### Young's modulus and volume per atom of crystals of space group Pmc2_1

Table of Young's modulus and volume per atom, calculated with PET-MAD-S 1.6 in UPET, covering 8 crystals of space group Pmc2_1. The column of mean atomic mass was worked out from the formulae, not calculated.

\begin{tabular}{lrrr}
\hline
crystal & Young's modulus (GPa) & volume per atom (Å³) & mean atomic mass (u) \\
\hline
ZrVSi2 & 232.61 & 15.39 & 49.58 \\
Al2PN & 186.06 & 14.80 & 24.74 \\
PdPtSi2 & 179.27 & 14.94 & 89.42 \\
Ga2PN & 174.01 & 15.38 & 46.11 \\
In2PN & 103.88 & 20.10 & 68.66 \\
LaTiSi2 & 102.57 & 21.27 & 60.74 \\
Pt2SiPb & 87.54 & 19.68 & 156.36 \\
CdZnS2 & 60.23 & 22.30 & 60.48 \\
\hline
\end{tabular}

There is a general tendency here for a higher Young's modulus to go with a smaller volume per atom. The trend fails for ZrVSi2 and PdPtSi2. Although the Young's modulus of ZrVSi2 is higher (232.61 GPa, against 179.27 GPa), its volume per atom is larger, at 15.39 Å³ against 14.94 Å³. In the series Al2PN 186.06 GPa, Ga2PN 174.01 GPa, In2PN 103.88 GPa, where a single element is exchanged down its group, each step reduces the Young's modulus. ZrVSi2 has the highest Young's modulus, at 232.61 GPa. CdZnS2 has the lowest, at 60.23 GPa.